Results for point defects in crystals that contain hafnium: outward shift of the neighbours and defect formation energy

For 19 point defects in crystals that contain hafnium I calculated the outward shift of the neighbours and defect formation energy with MACE-MPA-0, using MACE. The results are in the table.

| crystal | crystal structure | defect | mean outward shift of neighbours (Å) | defect formation energy (eV) |
|---|---|---|---|---|
| Hf2TiSiO8 | Cmm2 | O vacancy (site 2 of 4), cell of 23 atoms | 0.27 | 5.1 |
| HfMnBe24 | C2/m | Hf-on-Be antisite (site 6 of 10), cell of 26 atoms | 0.26 | 0.8 |
| HfGe2SnO8 | I-4 | Sn-on-Ge antisite (site 1 of 2), cell of 24 atoms | 0.17 | 0.6 |
| Hf2Sn2SeS7 | Cm | S vacancy (site 4 of 5), cell of 23 atoms | 0.17 | 1.2 |
| HfTiO4 | P2_1/m | O vacancy (next to 2 Hf and 1 Ti), cell of 23 atoms | 0.12 | 5.2 |
| HfSi2GeO8 | Pmm2 | O vacancy (site 4 of 8), cell of 23 atoms | 0.12 | 4.6 |
| ZrHf2CN2 | P3m1 | Zr vacancy, cell of 23 atoms | 0.07 | 4.3 |
| HfTi2CN2 | P-3m1 | Ti vacancy, cell of 23 atoms | 0.07 | 4.9 |
| Zr4Hf4C3N5 | Cm | C vacancy (next to 3 Hf and 3 Zr), cell of 31 atoms | 0.07 | 1.9 |
| HfTiNbN3 | I4mm | Nb-on-Ti antisite, cell of 30 atoms | 0.07 | 1.3 |
| Ba3HfPb2O9 | P4/mmm | Pb vacancy, cell of 29 atoms | 0.06 | 7.2 |
| ZrHf3CN3 | Pmm2 | Zr vacancy, cell of 31 atoms | 0.04 | 3.6 |
| ZrHfN2 | P-6m2 | N vacancy, cell of 35 atoms | 0.03 | 3.1 |
| Y2HfSiO7 | Cm | O vacancy (site 1 of 5), cell of 32 atoms | 0.03 | 6.5 |
| HfTaCN | R3m | Hf-on-Ta antisite, cell of 28 atoms | 0.02 | -1.1 |
| HfSi5N8 | I-4 | N vacancy (next to 3 Si), cell of 27 atoms | 0.01 | 4.0 |
| Hf2GaSb3 | P-4m2 | Sb vacancy (9-fold site), cell of 23 atoms | 0.00 | 2.7 |
| HfGeO4 | Cmmm | Ge-on-Hf antisite, −0.8% biaxial strain in the (010) plane, cell of 24 atoms | -0.10 | 5.6 |
| Zr2HfTiO8 | I-42m | Ti-on-Zr antisite, cell of 48 atoms | -0.17 | 1.3 |

There was no clear trend between the outward shift of the neighbours and the defect formation energy in this set. These were neutral defects, and the energies assumed atoms exchanged with the pure elements.